For 7 crystals of space group Pmm2, the mean nearest-neighbour distance, density and formation energy were calculated with rev-vdW-DF2, using VASP, and are listed below. The mean atomic mass follows from the chemical formula and is not a result of the calculations.

```json
[
  {"crystal": "TiMo3Se4S4", "mean nearest-neighbour distance (Å)": 2.4750, "mean atomic mass (u)": 65.0, "density (g/cm³)": 5.6, "formation energy (eV/atom)": -0.887},
  {"crystal": "TiNb2MoSe8", "mean nearest-neighbour distance (Å)": 2.5738, "mean atomic mass (u)": 80.1, "density (g/cm³)": 6.2, "formation energy (eV/atom)": -0.828},
  {"crystal": "AlGaB2N4", "mean nearest-neighbour distance (Å)": 1.6846, "mean atomic mass (u)": 21.8, "density (g/cm³)": 3.5, "formation energy (eV/atom)": -0.286},
  {"crystal": "B3SbN4", "mean nearest-neighbour distance (Å)": 1.4852, "mean atomic mass (u)": 26.3, "density (g/cm³)": 3.3, "formation energy (eV/atom)": -0.086},
  {"crystal": "AlGaB2P4", "mean nearest-neighbour distance (Å)": 2.1546, "mean atomic mass (u)": 30.3, "density (g/cm³)": 3.1, "formation energy (eV/atom)": 0.296},
  {"crystal": "AlGaB2As4", "mean nearest-neighbour distance (Å)": 2.2831, "mean atomic mass (u)": 52.3, "density (g/cm³)": 4.6, "formation energy (eV/atom)": 0.456},
  {"crystal": "AlGaB2Sb4", "mean nearest-neighbour distance (Å)": 2.5084, "mean atomic mass (u)": 75.7, "density (g/cm³)": 5.3, "formation energy (eV/atom)": 0.639}
]
```

Of all entries, TiNb2MoSe8 has the largest mean nearest-neighbour distance (2.5738 Å) and B3SbN4 the smallest mean nearest-neighbour distance (1.4852 Å). Ordering the crystals by mean atomic mass shows that the mean nearest-neighbour distance is generally larger where the mean atomic mass is higher. B3SbN4 and AlGaB2N4 depart from this tendency. The mean atomic mass of B3SbN4 is higher (26.3 u against 21.8 u), but its mean nearest-neighbour distance is smaller (1.4852 Å against 1.6846 Å). Replacing one element by the next one down its group gives the series AlGaB2N4 1.6846 Å, AlGaB2P4 2.1546 Å, AlGaB2As4 2.2831 Å, AlGaB2Sb4 2.5084 Å. The mean nearest-neighbour distance increases at each step.